Table of formation energy and mean nearest-neighbour distance for crystals that contain carbon

With r2SCAN in GPAW, the formation energy and mean nearest-neighbour distance were calculated for 15 crystals that contain carbon, and the table collects the results.

| crystal | formation energy (eV/atom) | mean nearest-neighbour distance (Å) |
|---|---|---|
| ZrC (rock salt) | -1.07 | 2.354 |
| Hf3TaC4 (Pm-3m) | -1.06 | 2.297 |
| HfTaC2 (Cm) | -0.96 | 2.256 |
| HfNbWC3 (P3m1) | -0.58 | 2.226 |
| Zr2Nb4C3 (P-3m1) | -0.63 | 2.222 |
| Ti3GeC2 (P6_3/mmc) | -0.98 | 2.216 |
| TaNbWC3 (P3m1) | -0.41 | 2.203 |
| Zr4Al3C6 (P6_3/mmc) | -0.79 | 2.169 |
| Ti2NbCN2 (Amm2) | -1.46 | 2.137 |
| Nb3Mo3C4 (P4mm) | -0.36 | 2.100 |
| Ge3C2 (Imm2) | 0.46 | 2.034 |
| MoC (zinc blende) | 0.35 | 2.020 |
| CaP2C (R-3m) | -0.13 | 1.971 |
| SiGe4SnC6 (Cm) | 0.33 | 1.959 |
| SrC6 (Pm-3m) | 1.94 | 1.535 |

Where the mean nearest-neighbour distance is larger, the formation energy is mostly lower. A counterexample is HfNbWC3, whose mean nearest-neighbour distance of 2.226 Å is larger than the 2.137 Å of Ti2NbCN2, while its formation energy, -0.58 eV/atom, is higher than the -1.46 eV/atom found for Ti2NbCN2. Of the crystals listed, ZrC has the largest mean nearest-neighbour distance, at 2.354 Å, and SrC6 the smallest mean nearest-neighbour distance, at 1.535 Å.